**Calculated density, mean nearest-neighbour distance and minimum direct gap of crystals of space group I-4**

In this section I turn to 9 crystals of space group I-4. Their density, mean nearest-neighbour distance and minimum direct gap, as listed below, come from calculations with PBE+D3(BJ) that I carried out in SIESTA 5.4.2.

| crystal | density (g/cm³) | mean nearest-neighbour distance (Å) | minimum direct gap (eV) |
|---|---|---|---|
| LiAlSi2N4 | 3.135 | 1.802 | 3.6 |
| AlAgSi2N4 | 4.831 | 1.841 | 2.8 |
| Al2CdTe4 | 5.009 | 2.675 | 1.8 |
| Ga2CdTe4 | 5.622 | 2.692 | 1.1 |
| AlInCu2S4 | 4.175 | 2.311 | 1.0 |
| La4MgHgSe8 | 6.528 | 2.856 | 0.8 |
| In2CdTe4 | 5.744 | 2.839 | 0.8 |
| SrLa4HgSe8 | 6.581 | 2.968 | 0.7 |
| Cu2ZnSnS4 | 4.604 | 2.317 | 0.2 |

A larger mean nearest-neighbour distance goes, in most cases, with a higher density. Consider AlInCu2S4 and AlAgSi2N4. The mean nearest-neighbour distance is 2.311 Å for AlInCu2S4 and 1.841 Å for AlAgSi2N4, so AlInCu2S4 has the larger mean nearest-neighbour distance. Its density, however, is lower: 4.175 g/cm³, as against 4.831 g/cm³. Along Al2CdTe4 2.675 Å, Ga2CdTe4 2.692 Å, In2CdTe4 2.839 Å, with one element replaced by the next one down its group each time, the mean nearest-neighbour distance increases without interruption. The mean nearest-neighbour distance ranges from 1.802 Å for LiAlSi2N4 to 2.968 Å for SrLa4HgSe8.